### Computed minimum direct gap and electron affinity of films that contain nitrogen

Below are WC values of minimum direct gap and electron affinity for 12 films that contain nitrogen, obtained with GPAW. Before these calculations, each structure was relaxed with r2SCAN.

| crystal | crystal structure | film | minimum direct gap (eV) | electron affinity (eV) |
|---|---|---|---|---|
| Ga2AsN(11-20) | R3m | 5.4 Å | 0.57 | 4.548 |
| GaInAsN(11-20) | P3m1 | 5.6 Å | 0.68 | 4.701 |
| Ga2PN(11-20) | P3m1 | 5.3 Å | 1.22 | 4.420 |
| Li4HN(001) | I4_1/a | 12.3 Å | 1.26 | 1.323 |
| Ga3AsN2(110) | Cmc2_1 | 10.3 Å | 1.39 | 4.234 |
| P3N5(100) | Imm2 | 5.2 Å | 1.46 | 4.464 |
| Al3InN4(010) | Cm | 8.0 Å | 1.59 | 3.836 |
| Al3AsPN(11-20) | P3m1 | 3.7 Å | 1.69 | 3.877 |
| GaAlN2(100) | Pca2_1 | 13.6 Å | 2.34 | 3.452 |
| Hf2N2O(101) | I4/mmm | 11.2 Å | 2.61 | 2.947 |
| AlBN2(11-20) | P3m1 | 10.0 Å | 2.80 | 2.339 |
| LiSi2N3(110) | Cmc2_1 | 4.6 Å | 3.51 | 1.896 |

Electron affinity and minimum direct gap tend to move in opposite directions across the table. The trend does not hold for Al3AsPN(11-20) and Li4HN(001): with a larger electron affinity (3.877 eV against 1.323 eV), Al3AsPN(11-20) has a larger minimum direct gap (1.69 eV against 1.26 eV).